Volume per atom, bulk modulus and longitudinal speed of sound of crystals of space group Pm

The volume per atom, bulk modulus and longitudinal speed of sound in this table came from PET-OMAD-S calculations run in UPET, one for each of the 20 crystals of space group Pm.

```
crystal,volume per atom (Å³),bulk modulus (GPa),longitudinal speed of sound (km/s)
RbLaAl2As2,31.82,26,3.48
Li2YSbTeSe3,23.69,39,3.59
Ge6Te2Se3S,22.94,42,3.59
Ge5Pb3,28.24,45,2.95
AlIn5Sb4As2,31.42,46,3.72
Al2GaInSb3As,28.51,50,4.08
Al3InSb3As,28.75,50,4.31
Mg3Cd5Hg2Se8S2,26.93,51,3.60
Ag6AsPS8,21.18,52,3.83
AlGa4In3As8,24.72,59,4.38
Al3GaSbAs2P,23.59,64,5.24
Al8Sb3As2P3,24.04,65,5.55
Zn5Hg3S8,21.32,68,4.18
Ga5InAs4N2,19.17,82,4.96
YAlIn2N4,14.57,137,5.94
ZrTi3Si3Ge,15.50,138,6.89
YSc2AlN4,13.36,145,7.24
Nb5Pt3Si8,14.97,176,5.34
PdPt2IrSi4,14.55,192,5.09
TaNbC2,11.99,266,6.42
```

There was a rough trend the other way round: a larger volume per atom tended to come with a lower bulk modulus. Take Mg3Cd5Hg2Se8S2 and Ge6Te2Se3S. Mg3Cd5Hg2Se8S2 had a larger volume per atom (26.93 Å³ vs. 22.94 Å³) but a higher bulk modulus (51 GPa vs. 42 GPa), which went against the trend.